### Calculated basal-plane Drude plasma energy, formation energy, basal-plane product of resistivity and mean free path and mean nearest-neighbour distance for crystals of space group P-6m2

I ran PBEsol calculations in VASP for 9 crystals of space group P-6m2. The table gives their basal-plane Drude plasma energy, formation energy, basal-plane product of resistivity and mean free path and mean nearest-neighbour distance.

```
crystal	basal-plane Drude plasma energy (eV)	formation energy (eV/atom)	basal-plane product of resistivity and mean free path (×10⁻¹⁶ Ω m²)	mean nearest-neighbour distance (Å)
FeNiIr2	6.6	-0.0212	6.0	2.54
W2MoN3	7.1	-0.3908	6.1	2.16
RhRu5	8.1	-0.0013	4.8	2.62
Ta2MoCN2	3.2	-0.7946	14.7	2.19
Ag2AuSb	8.7	0.1191	8.3	2.88
Au3Pt	7.5	0.0271	8.0	2.82
Co2NiRu	5.8	0.1208	5.7	2.46
CuRu3	7.3	0.1180	5.4	2.60
IrRu5	8.3	-0.0203	5.1	2.63
```

The largest mean nearest-neighbour distance belongs to Ag2AuSb, with 2.88 Å. The smallest belongs to W2MoN3, with 2.16 Å. Crystals with a larger mean nearest-neighbour distance mostly have a higher basal-plane Drude plasma energy as well. It is a tendency, not a strict rule. Against this, Co2NiRu has a larger mean nearest-neighbour distance than W2MoN3 (2.46 Å against 2.16 Å). Its basal-plane Drude plasma energy, 5.8 eV, is lower than that of W2MoN3, 7.1 eV.